The band gaps of crystals that contain nitrogen from calculation

Calculations with FLEUR at the WC level supply the band gaps of the 10 crystals that contain nitrogen assembled in the table. All crystals were first relaxed at the PBEsol level, and these structures were then used throughout. The mean atomic mass requires no calculation, since it is fixed by the formula of each crystal.

```
crystal            mean atomic mass (u)  band gap (eV)
TiAl2N3 (Pmmn)                    23.98            0.0
ScAlN2 (I4_1/amd)                 24.99            0.9
Sc2AlN3 (Immm)                    26.49            0.4
Sc2Al3GaN6 (C2/m)                 27.05            1.7
Ti3AlN4 (Pm-3m)                   28.33            0.0
ScAlGaN3 (P3m1)                   30.61            2.5
CdSiN2 (R3m)                      42.13            0.0
ZrGeN2 (P-6m2)                    47.97            0.0
MoN (P6_3/mmc)                    54.98            0.0
Zr2HfN4 (Imma)                    59.57            0.6
```

For the 4 crystals that contain scandium, the mean band gap comes to 1.4 eV, and for the remaining crystals to 0.1 eV. Across the table, the band gap and the mean atomic mass appear largely unrelated. The band gaps reported here come from WC, which usually yields values smaller than those measured.